The table lists the maximum atomic spin moments of 8 crystals of three elements, calculated with LDA (VWN) in FLEUR. Relaxation of the structures was done separately, with rVV10. The mean atomic mass is not a calculated result but follows from the formula.

```
crystal   structure  max. spin moment of an atom (μB)  mean atomic mass (u)
Re2SeS3        P3m1                              0.00                 91.26
V2Ge2Te5      P-3m1                              2.04                 98.35
HfVS4          C2/m                              0.94                 59.61
Mn2PBr         P3m1                              3.47                 55.19
VSnS4          C2/m                              0.53                 49.65
Co2CCl2       P-3m1                              0.63                 40.16
Mn2PI          P3m1                              3.44                 66.94
CrSiTe3         R-3                              3.10                 92.58
```

The maximum atomic spin moment is largest for Mn2PBr and smallest for Re2SeS3, at 3.47 μB and 0.00 μB. Sorting by mean atomic mass leaves the maximum atomic spin moment without any clear pattern. Re2SeS3 and CrSiTe3 have nearly the same mean atomic mass, 91.26 u and 92.58 u, but clearly different maximum atomic spin moments, 0.00 μB and 3.10 μB.